**A table of band gap, mean nearest-neighbour distance and work function for single layers**

The table below lists the band gap, mean nearest-neighbour distance and work function of 10 single layers, all calculated with PBEsol in VASP.

```
crystal,band gap (eV),mean nearest-neighbour distance (Å),work function (eV)
IrO2,0.0,2.0112,6.4
WSnO3,0.0,2.0396,3.8
ReMo2S6,0.0,2.3718,4.2
TiTaS4,0.0,2.4379,6.0
Ta4Se5S3,0.0,2.5041,5.6
Nb2PdSe6,0.0,2.5168,5.2
TiWSe4,0.0,2.5259,5.5
MnFeTe2,0.0,2.5452,4.4
Nb3SnSe6S2,0.0,2.5602,5.2
Cd2TeSe,0.0,2.7986,4.7
```

The mean nearest-neighbour distance ranges from 2.0112 Å for IrO2 up to 2.7986 Å for Cd2TeSe. The work functions scatter without a clear trend when we order the crystals by mean nearest-neighbour distance. Compare IrO2 and WSnO3: almost equal in mean nearest-neighbour distance (2.0112 Å and 2.0396 Å), they part ways in work function (6.4 eV and 3.8 eV).